Listed here are 12 magnesium vacancies together with their defect formation energy, maximum shift of a host atom and outward shift of the neighbours, as calculated in MACE at the MACE-MPA-0 level.

| crystal | crystal structure | defect | defect formation energy (eV) | max. shift of a host atom (Å) | mean outward shift of neighbours (Å) |
|---|---|---|---|---|---|
| MgZnO2 | P3m1 | Mg vacancy, −4.5% biaxial strain in the (0001) plane, cell of 35 atoms | 6.507 | 0.199 | 0.130 |
| Mg3H2Cl4 | I4/mmm | Mg vacancy (6-fold site), cell of 35 atoms | 3.431 | 0.137 | 0.121 |
| Mg | R-3m | Mg vacancy (site 2 of 2), cell of 26 atoms | 0.822 | 0.029 | −0.017 |
| Mg2Zn2CdO5 | Cm | Mg vacancy (site 2 of 2), cell of 29 atoms | 7.024 | 0.269 | 0.242 |
| Mg2Sc | P6_3/mmc | Mg vacancy, cell of 23 atoms | 1.141 | 0.046 | −0.009 |
| Mg4CdSe5 | R3m | Mg vacancy (site 3 of 4), cell of 29 atoms | 4.164 | 0.102 | −0.007 |
| Li11Mg | P-6m2 | Mg vacancy, cell of 47 atoms | 0.734 | 0.053 | −0.024 |
| Mg2GaNi3 | R-3m | Mg vacancy, cell of 23 atoms | 1.737 | 0.431 | −0.015 |
| MgCuP | Pnma | Mg vacancy, cell of 23 atoms | 1.320 | 0.105 | −0.003 |
| MgCu2 | cubic Laves | Mg vacancy, cell of 23 atoms | 1.583 | 0.253 | −0.027 |
| MgF2 | P4_2/mnm | Mg vacancy, −2.4% biaxial strain in the (001) plane, cell of 23 atoms | 12.577 | 0.117 | 0.112 |
| LaMg7 | P4/mmm | Mg vacancy (site 2 of 4), +2% biaxial strain in the (001) plane, cell of 63 atoms | 1.375 | 0.098 | 0.028 |

Crystals with a higher defect formation energy generally have a larger outward shift of the neighbours as well, though not without exception. The tendency does not hold for the Mg vacancy in Mg2GaNi3 and the Mg vacancy in MgCuP. Although the Mg vacancy in Mg2GaNi3 has a higher defect formation energy (1.737 eV, against 1.320 eV for the Mg vacancy in MgCuP), its outward shift of the neighbours of −0.015 Å is smaller than the −0.003 Å of the Mg vacancy in MgCuP. In terms of outward shift of the neighbours, the Mg vacancy in Mg2Zn2CdO5 comes top with 0.242 Å and the Mg vacancy in MgCu2 bottom with −0.027 Å. Defect energies are given for neutral defects, with atoms exchanged with the pure elements.